Collected here are the minimum direct gaps of 10 crystals of space group Cm, as obtained from PBEsol+D3 calculations in GPAW. Structural relaxation had already been done with r2SCAN+D3(BJ), and the calculations use those structures. Derived from the formula alone, the mean atomic mass is not a calculated result.

| crystal | minimum direct gap (eV) | mean atomic mass (u) |
|---|---|---|
| GaIn5Te3Se3 | 0.3 | 105 |
| Bi3SbTeSe3S2 | 0.4 | 118 |
| Bi3SbTe6 | 0.3 | 151 |
| Ga4Se3S | 1.1 | 68 |
| In4Te2SeS | 0.2 | 103 |
| Al4Se3S | 1.4 | 47 |
| In4Se3S | 0.4 | 91 |
| BiSbTe2Se | 0.2 | 133 |
| Sn2SeS3 | 1.2 | 69 |
| Sn3Se5S | 0.7 | 87 |

Each step of the series Al4Se3S 1.4 eV, Ga4Se3S 1.1 eV, In4Se3S 0.4 eV, in which one element is exchanged for the next heavier member of its group, brings a drop in minimum direct gap. Where the mean atomic mass is higher, the minimum direct gap is mostly smaller. Compared with In4Te2SeS, Bi3SbTeSe3S2 has the higher mean atomic mass (118 u against 103 u). Even so, its minimum direct gap is larger: 0.4 eV against 0.2 eV. The 5 crystals that contain tellurium have a mean minimum direct gap of 0.3 eV, the others one of 1.0 eV.